## Table of longitudinal speed of sound, Debye temperature, maximum zone-centre phonon frequency without LO shift and formation energy for crystals of space group C2/m

This log entry collects the longitudinal speed of sound, Debye temperature, maximum zone-centre phonon frequency without LO shift and formation energy of 19 crystals of space group C2/m, calculated at the PET-OMAD-S level in UPET.

```
crystal     longitudinal speed of sound (km/s)  elastic Debye temperature (K)  max. phonon at Γ, no LO shift (cm⁻¹)  formation energy (eV/atom)
InCuTe2                                   3.56                          210.2                                137.75                      −0.119
Hf4InAg                                   3.40                          187.4                                167.14                      −0.152
CuAu3Sn4                                  3.29                          183.4                                203.64                      −0.173
NbSb2                                     4.73                          327.6                                237.55                      −0.325
Ti2W3                                     4.55                          280.5                                262.98                      −0.055
BaSrAl8                                   4.89                          297.3                                346.58                      −0.215
Mg2PdPt                                   4.24                          271.4                                356.91                      −0.543
GaInS3                                    4.63                          283.3                                372.03                      −0.627
NbReSi4                                   6.95                          584.6                                401.63                      −0.512
TaW3Si8                                   6.53                          552.8                                407.80                      −0.453
LaSc4InN6                                 6.95                          555.4                                603.55                      −1.449
Zr2Ti3N5                                  8.25                          708.5                                613.26                      −1.918
Sc2AlInN4                                 8.11                          696.3                                647.63                      −1.261
Sc2Ga2InN5                                7.30                          618.6                                649.69                      −0.826
Zr2Hf5C7                                  6.21                          529.3                                656.57                      −0.987
Hf8C3N3                                   5.26                          420.5                                664.78                      −1.302
Sc3Al2N5                                  9.95                          923.5                                724.57                      −1.721
TiTa2W2C5                                 6.26                          523.4                                726.48                      −0.450
HfTiMo2C4                                 7.43                          656.9                                748.03                      −0.519
```

Looking down the longitudinal speed of sound column, the values run from 3.29 km/s for CuAu3Sn4 to 9.95 km/s for Sc3Al2N5. Sorting by Debye temperature roughly sorts by longitudinal speed of sound as well, with a higher Debye temperature usually meaning a higher longitudinal speed of sound.

Compared with BaSrAl8, NbSb2 has a higher Debye temperature, 327.6 K against 297.3 K, and nevertheless a lower longitudinal speed of sound, 4.73 km/s against 4.89 km/s. The 4 crystals that contain scandium have a mean longitudinal speed of sound of 8.08 km/s, against 5.35 km/s for the rest.